Here we look at 9 point defects in crystals that contain germanium. Their gap between filled and empty levels and maximum atomic spin moment were calculated with WC in GPAW and are given in the table. The calculations start from structures that had already been relaxed with r2SCAN.

| crystal | crystal structure | defect | gap between filled and empty levels (eV) | max. spin moment of an atom (μB) |
|---|---|---|---|---|
| GeSb2Te4 | – | Ge vacancy, sheet, cell of 27 atoms | 0.00 | 0.00 |
| GeO2 | Pbcn | Co-doped, cell of 24 atoms | 0.08 | 0.59 |
| GeTe | R3m | Ti-doped, cell of 32 atoms | 0.00 | 1.20 |
| SiGe2 | C2/m | 25% Mn | 0.00 | 3.18 |
| Si6Ge3Sn | R3m | Si vacancy (site 5 of 6), cell of 29 atoms | 0.00 | 0.00 |
| GeCS4 | I-4 | Sb-doped, cell of 30 atoms | 0.16 | 0.11 |
| GeS2 | Fdd2 | Bi-doped, cell of 36 atoms | 0.23 | 0.17 |
| Si2GeN4 | Pm | 6.25% C | 0.38 | 0.24 |
| Si5GeN8 | Pm | 12.5% C | 0.13 | 0.22 |

For these crystals, the gap between filled and empty levels and the maximum atomic spin moment seem to vary independently of each other.